# Calculated lattice parameter a and Debye temperature of crystals of space group P4/nmm that contain antimony

This table holds the lattice parameter a and Debye temperature that I calculated for 7 crystals of space group P4/nmm that contain antimony. The calculations were done with PBEsol in Quantum ESPRESSO 7.5.

| crystal | a (Å) | elastic Debye temperature (K) |
|---|---|---|
| LiBeSb | 4.02 | 296 |
| KMnSb | 4.49 | 214 |
| RbMnSb | 4.56 | 181 |
| KZnSb | 4.57 | 193 |
| CsMnSb | 4.58 | 159 |
| NaMgSb | 4.60 | 241 |
| KMgSb | 4.77 | 229 |

Within this set, the Debye temperature does not follow the lattice parameter a in any recognizable manner. CsMnSb and NaMgSb have nearly the same lattice parameter a (4.58 Å and 4.60 Å), but clearly different Debye temperatures: 159 K and 241 K.